# Crystals that contain sulfur compared by band gap and density

For a first look at crystals that contain sulfur, the table shows the band gap and density of 7 of them, as calculated with PBEsol in Quantum ESPRESSO.

| crystal | band gap (eV) | density (g/cm³) |
|---|---|---|
| Ta2NbVS8 (Pmmm) | 0.000 | 5.5 |
| ZnHgTeS (R3m) | 0.000 | 6.7 |
| Hf2SO (P-6m2) | 0.000 | 11.9 |
| GePb2S3 (P-3m1) | 0.000 | 6.9 |
| LaTiS2N (I2_12_12_1) | 0.000 | 5.0 |
| Mg5Cd2Hg3TeSeS8 (Pm) | 0.278 | 4.7 |
| Ca2SeS (P-6m2) | 2.445 | 2.7 |

There is a tendency here: a larger band gap usually goes along with a lower density. Of all the crystals in the table, Hf2SO has the highest density, 11.9 g/cm³, and Ca2SeS has the lowest, 2.7 g/cm³.